**Computed mean nearest-neighbour distance and ionisation energy for films that contain germanium**

Below are 16 films that contain germanium with their mean nearest-neighbour distance and ionisation energy. All values were calculated with PBEsol in GPAW 26.7.0.

```
crystal          crystal structure                              film  mean nearest-neighbour distance (Å)  ionisation energy (eV)
GeTe(11-20)                    R3m                             6.2 Å                               2.6693                     4.8
Ge2TeSe(11-20)                 R3m                             4.1 Å                               2.6181                     4.6
BaPtGe(001)                  P2_13                             6.7 Å                               2.6140                     3.0
Ge2SnSe3(010)                   Cm                             8.0 Å                               2.6117                     4.8
GeSnSeS(11-20)                 R3m                             6.0 Å                               2.4814                     4.5
MgGeP2(110)                  I-42d                             6.1 Å                               2.3402                     5.3
Ge3Sn2C(11-20)                P3m1                             3.9 Å                               2.2370                     4.6
Si3Ge4C(11-20)                P3m1                             3.7 Å                               2.1655                     4.8
SiGe3F(010)                      –  13 Å, H-capped, F at the surface                               2.1460                     7.1
SiGe5C2(11-20)                P3m1                             9.0 Å                               2.1267                     4.6
Zn2GeSn2O8(100)               C2/m                            10.4 Å                               1.9372                     7.3
ZnGeN2(11-20)                  R3m                             9.5 Å                               1.8576                     5.4
In2Ge2O7(110)                 C2/m                             5.2 Å                               1.8379                     7.5
GeO2(100)                 P4_12_12                             5.0 Å                               1.7773                     8.4
TiGe2O6(001)                    C2                            17.3 Å                               1.7683                     8.2
SiGeO4(001)                 P2_1/c                             4.7 Å                               1.6689                     8.2
```

If you compare two crystals, the one with the higher ionisation energy usually has the smaller mean nearest-neighbour distance. GeTe(11-20) goes against this: its ionisation energy is higher than that of GeSnSeS(11-20) (4.8 eV against 4.5 eV), yet its mean nearest-neighbour distance is larger (2.6693 Å against 2.4814 Å). GeO2(100) has the highest ionisation energy in the table, at 8.4 eV, and BaPtGe(001) the lowest, at 3.0 eV.